Films that contain gallium: surface energy, band gap, mean nearest-neighbour distance and electron affinity

For 9 films that contain gallium, the table gives the surface energy, band gap, mean nearest-neighbour distance and electron affinity obtained from PBEsol calculations in GPAW.

| crystal | crystal structure | film | surface energy (J/m²) | band gap (eV) | mean nearest-neighbour distance (Å) | electron affinity (eV) |
|---|---|---|---|---|---|---|
| SrAlGaSe4(100) | P4/nbm | 11.5 Å | 0.26 | 2.0 | 2.5196 | 3.99 |
| Ga2Se3(0001) | P6_122 | 6.4 Å | 0.04 | 1.7 | 2.3959 | 3.98 |
| AlGa2In2As5(010) | Cm | 4.1 Å | 0.54 | 1.6 | 2.4519 | 3.74 |
| Ga2InSbAs2(100) | Imm2 | 4.2 Å | 0.46 | 1.3 | 2.4892 | 3.80 |
| Ga6SbAs5(10-10) | P31m | 6.1 Å | 0.62 | 0.6 | 2.4583 | 4.55 |
| GaTlTe2(101) | I4/mcm | 10.5 Å | 0.38 | 0.5 | 2.7552 | 4.20 |
| GaBSb2(11-20) | R3m | 8.0 Å | 0.52 | 0.3 | 2.3445 | 4.38 |
| GaAlAs2(110) | Pmn2_1 | 3.6 Å | 0.95 | 0.3 | 2.4369 | 4.75 |
| AlGa2As3(100) | Imm2 | 6.0 Å | 0.78 | 0.2 | 2.4548 | 4.96 |

Crystals with a larger band gap mostly have a smaller electron affinity. Compare SrAlGaSe4(100) and AlGa2In2As5(010). Although the band gap of SrAlGaSe4(100) is larger (2.0 eV against 1.6 eV), its electron affinity (3.99 eV) is larger than the 3.74 eV of AlGa2In2As5(010). The electron affinity ranges from 3.74 eV for AlGa2In2As5(010) to 4.96 eV for AlGa2As3(100).